For 10 point defects in crystals that contain arsenic we collect here the defect formation energy and gap between filled and empty levels, obtained from calculations with PBEsol in GPAW 26.7.0.

| crystal | crystal structure | defect | defect formation energy (eV) | gap between filled and empty levels (eV) |
|---|---|---|---|---|
| Al6SbAs2P3 | C2 | P-on-As antisite, cell of 36 atoms | -0.292 | 0.892 |
| Al2Ga3Sb3As2 | Imm2 | Sb-on-As antisite, cell of 30 atoms | 0.403 | 0.388 |
| AlGaInAs3 | P3m1 | Al-on-Ga antisite, cell of 24 atoms | -0.258 | 0.311 |
| AlB2Sb2As | P3m1 | Sb-on-As antisite, cell of 24 atoms | 1.293 | 0.270 |
| Al3In3Sb5As | Pm | As-on-Sb antisite (site 4 of 5), cell of 24 atoms | -0.274 | 0.064 |
| In4As3P | R3m | As vacancy (site 3 of 3), cell of 31 atoms | 2.372 | 0.000 |
| AlIn3As4 | R3m | Al-on-As antisite (site 4 of 4), cell of 32 atoms | 2.040 | 0.000 |
| BiAs | R3m | B interstitial, cell of 33 atoms | 2.684 | 0.000 |
| ZnCdAsCl | R3m | Zn vacancy, cell of 27 atoms | 1.769 | 0.000 |
| KZn4As3 | P4/mmm | K vacancy, cell of 31 atoms | 1.901 | 0.000 |

The gap between filled and empty levels and the defect formation energy broadly run against each other: where the gap between filled and empty levels is larger, the defect formation energy is usually lower. One exception is the Sb-on-As antisite in Al2Ga3Sb3As2: its gap between filled and empty levels of 0.388 eV is larger than that of the As-on-Sb antisite in Al3In3Sb5As (0.064 eV), but its defect formation energy, 0.403 eV, is higher than the -0.274 eV of the As-on-Sb antisite in Al3In3Sb5As. Averaged over the 4 crystals that contain antimony, the gap between filled and empty levels is 0.404 eV, compared with 0.052 eV for the remaining ones.

The energies listed are for neutral defects, where atoms are exchanged with the pure elements.